### Calculated band gap and volume per atom of crystals of space group C222_1 that contain selenium

We report calculated band gap and volume per atom for 6 crystals of space group C222_1 that contain selenium. Calculations used PBEsol in VASP.

| crystal | band gap (eV) | volume per atom (Å³) |
|---|---|---|
| Hg3Te2Se | 0.00 | 32.64 |
| Ga2AgAsSeS | 0.00 | 22.66 |
| SnSe2 | 0.72 | 34.22 |
| Se2C | 0.77 | 20.25 |
| GeSe2 | 1.01 | 29.65 |
| SiSe2 | 1.80 | 27.97 |

The volume per atom ranges from 20.25 Å³ for Se2C to 34.22 Å³ for SnSe2. Band gap and volume per atom show no systematic correlation here. Along the series SiSe2 27.97 Å³, GeSe2 29.65 Å³, SnSe2 34.22 Å³, the volume per atom increases at each step down the group.